**Values of effective hole mass, mean nearest-neighbour distance and effective electron mass in crystals that contain sodium**

The table lists the effective hole mass, mean nearest-neighbour distance and effective electron mass of 13 crystals that contain sodium, calculated with PW91 in SIESTA 5.4.2.

```
crystal,hole mass (mₑ),mean nearest-neighbour distance (Å),electron mass (mₑ)
NaF (CsCl type),2.7,2.469,0.538
Na3ClO (Pm-3m),1.8,2.463,0.362
Na6BrClO2 (Fm-3m),1.6,2.483,0.338
Na3BrO (Pm-3m),1.5,2.502,0.315
Na3LiI4 (P-43m),1.4,2.946,0.354
NaCl (CsCl type),1.3,3.015,0.364
Na3BrCl2 (P-6m2),1.1,2.887,0.384
Na5I2Cl3 (C2/m),1.1,2.915,0.348
NaBr (CsCl type),1.0,3.204,0.289
NaLiS (half-Heusler),0.9,2.701,0.328
NaI (rock salt),0.8,3.262,0.288
Na2Se (antifluorite),0.8,2.972,0.242
NaI (CsCl type),0.8,3.486,0.246
```

The effective electron mass and the effective hole mass tend to rise together in this table. One departure from the trend concerns Na3BrCl2 and Na6BrClO2. The effective electron mass is 0.384 mₑ for Na3BrCl2 and 0.338 mₑ for Na6BrClO2, while the effective hole mass is 1.1 mₑ and 1.6 mₑ respectively, so the effective hole mass of Na3BrCl2 is smaller. Of all entries, the largest effective electron mass belongs to NaF (0.538 mₑ) and the smallest effective electron mass to Na2Se (0.242 mₑ).